**Computed formation energy, volume per atom and density for crystals of space group Pmn2_1**

All entries are calculated values: the formation energy, volume per atom and density of 9 crystals of space group Pmn2_1, computed with MACE-MPA-0 using MACE.

| crystal | formation energy (eV/atom) | volume per atom (Å³) | density (g/cm³) |
|---|---|---|---|
| CoAuGe2 | 0.0168 | 15.99 | 10.4 |
| CdTe4S | -0.0210 | 32.84 | 5.5 |
| Al2SbAs | -0.3014 | 26.31 | 4.0 |
| AlNiPtAs | -0.4998 | 15.17 | 9.7 |
| V2CoRuSi2 | -0.5341 | 12.91 | 6.8 |
| ZrTiSi2 | -0.8426 | 16.21 | 5.0 |
| Li2ZnSnS4 | -0.9047 | 21.91 | 3.1 |
| Ti2Pt2SiGe | -0.9161 | 15.44 | 10.5 |
| Cs2InAuBr6 | -1.1991 | 37.62 | 4.7 |

The largest volume per atom in the table belongs to Cs2InAuBr6 (37.62 Å³), the smallest volume per atom to V2CoRuSi2 (12.91 Å³). Volume per atom and density are negatively correlated in this set: crystals whose volume per atom is larger mostly have a lower density. The trend does not hold for CoAuGe2 and V2CoRuSi2. Although the volume per atom of CoAuGe2, 15.99 Å³, is larger than that of V2CoRuSi2, 12.91 Å³, the density of CoAuGe2 (10.4 g/cm³) is higher than that of V2CoRuSi2 (6.8 g/cm³). That CoAuGe2 is denser than V2CoRuSi2 while having the larger volume per atom is explained by the heavier atoms of CoAuGe2, with a mean atomic mass of 100 u against 53 u. Density is mean atomic mass divided by volume per atom, so this is the whole explanation. The comparison of CdTe4S with Li2ZnSnS4 also departs from the trend. Although the volume per atom of CdTe4S is larger (32.84 Å³ compared with 21.91 Å³), its density of 5.5 g/cm³ is higher than the 3.1 g/cm³ found for Li2ZnSnS4. CdTe4S occupies more volume per atom than Li2ZnSnS4 but is nonetheless denser. The reason is the mean atomic mass, which is 109 u for CdTe4S and 41 u for Li2ZnSnS4. The heavier atoms more than compensate for the larger volume. Although the volume per atom of CoAuGe2, 15.99 Å³, is almost equal to that of ZrTiSi2, 16.21 Å³, their densities differ clearly, at 10.4 g/cm³ and 5.0 g/cm³. Averaged over the 3 crystals that contain silicon, the volume per atom is 14.85 Å³. For the remaining crystals the mean is 24.97 Å³.